In GPAW 26.7.0, with PBEsol, the ionisation energy, minimum direct gap and electron affinity were calculated for 10 films with (10-10) faces, and the table reports the results. Relaxation of the crystal structures had been done beforehand with r2SCAN.

```
crystal,crystal structure,film,ionisation energy (eV),minimum direct gap (eV),electron affinity (eV)
KAlMo2O8(10-10),P-3m1,4.9 Å,6.27,0.68,5.867
MgCd5SeS5(10-10),P31m,12.4 Å,6.18,1.75,4.434
ZnO(10-10),wurtzite,8.5 Å,5.83,0.99,4.837
CsCdBr3(10-10),P6_3/mmc,19.8 Å,5.81,2.93,2.876
ZnSe(10-10),wurtzite,6.9 Å,5.76,1.90,3.863
HgSe(10-10),P3_121,6.2 Å,5.57,1.07,4.499
ZnHgS2(10-10),P6_3mc,3.4 Å,5.50,1.41,4.084
Cd3TeSe2(10-10),P6_3mc,3.8 Å,5.36,1.69,3.673
SiC(10-10),wurtzite,"5.3 Å, H-capped",4.94,3.48,1.462
KBiS2(10-10),R-3m,7.2 Å,4.40,0.16,4.240
```

Where the minimum direct gap is larger, the electron affinity is usually smaller. An exception is MgCd5SeS5(10-10) against ZnHgS2(10-10): MgCd5SeS5(10-10) has the larger minimum direct gap of the two (1.75 eV against 1.41 eV), yet its electron affinity of 4.434 eV is larger than that of ZnHgS2(10-10) (4.084 eV). Likewise, ZnO(10-10) has a larger minimum direct gap than KBiS2(10-10) (0.99 eV and 0.16 eV, respectively), but the electron affinity of ZnO(10-10) is larger, at 4.837 eV against 4.240 eV.